### Results for crystals that contain yttrium: minimum direct gaps

For 14 crystals that contain yttrium, the minimum direct gaps were calculated with HSE06 using VASP 6.6.1, and the results are given below. The geometries are those obtained from an earlier relaxation with r2SCAN. The column for the mean atomic mass is derived from the chemical formula of each crystal.

```
crystal               minimum direct gap (eV)  mean atomic mass (u)
YSc4InN6 (P2/m)                         1.558                  39.0
YSc5N6 (P-3m1)                          1.878                  33.1
Y2Sc5AlN8 (C222)                        1.203                  33.9
Y3Sc3AlN7 (Cm)                          1.980                  37.6
YAgO2 (P6_3/mmc)                        4.375                  57.2
YAuSn (half-Heusler)                    1.455                 134.9
Y2O3 (Ia-3)                             5.687                  45.2
YAgS2 (P3m1)                            3.301                  65.2
YTaO4 (P-4m2)                           4.288                  55.6
YTaO4 (Cmmm)                            4.276                  55.6
Lu2YSc3O9 (P3m1)                        5.620                  47.8
YSc4BN6 (P2/m)                          1.268                  30.3
Y2CN2O2 (P-3m1)                         5.227                  35.7
Y2ScAlO6 (P-6m2)                        4.879                  34.6
```

In this table, the minimum direct gap does not follow the mean atomic mass in any clear way.